## Change in volume per atom and distance to the site's neighbours for a set of copper-doped crystals that contain cobalt

The change in volume per atom and distance to the site's neighbours given here for 9 copper-doped crystals that contain cobalt are calculated values (PET-OMat-S, UPET 0.3.1).

\begin{tabular}{lrrrr}
\hline
crystal & crystal structure & defect & change in volume (\%) & mean distance to neighbours (Å) \\
\hline
In2CoAu2 & P3m1 & Cu-doped, cell of 30 atoms & -1.30 & 2.84 \\
Al2CoAg & P4/mmm & Cu-doped, −3\% biaxial strain in the (001) plane, cell of 32 atoms & -1.21 & 2.80 \\
Co3Rh & Cu3Au type & Cu-doped, cell of 32 atoms & -0.62 & 2.53 \\
MnCo7 & R-3m & Cu-doped, cell of 32 atoms & 0.28 & 2.46 \\
AlCo2Ni & I4/mmm & Cu-doped, cell of 32 atoms & 0.37 & 2.54 \\
Co3W & P6\_3/mmc & Cu-doped, cell of 24 atoms & 0.68 & 2.56 \\
Fe2CoNi3B6 & Amm2 & Cu-doped, cell of 24 atoms & 0.72 & 2.19 \\
CoSi2 & fluorite & Cu-doped, cell of 24 atoms & 0.96 & 2.39 \\
Ti4Co7Ge6 & Im-3m & Cu-doped, cell of 34 atoms & 1.10 & 2.46 \\
\hline
\end{tabular}

A larger change in volume per atom is mostly accompanied by a smaller distance to the site's neighbours in this table. An exception is Cu-doped Co3W: its change in volume per atom is larger than that of Cu-doped Co3Rh (0.68 % against −0.62 %), yet its distance to the site's neighbours is larger (2.56 Å against 2.53 Å). Cu-doped Ti4Co7Ge6 and Cu-doped Fe2CoNi3B6 also depart from the trend. Cu-doped Ti4Co7Ge6 has the larger change in volume per atom (1.10 % against 0.72 %) but the larger distance to the site's neighbours (2.46 Å against 2.19 Å).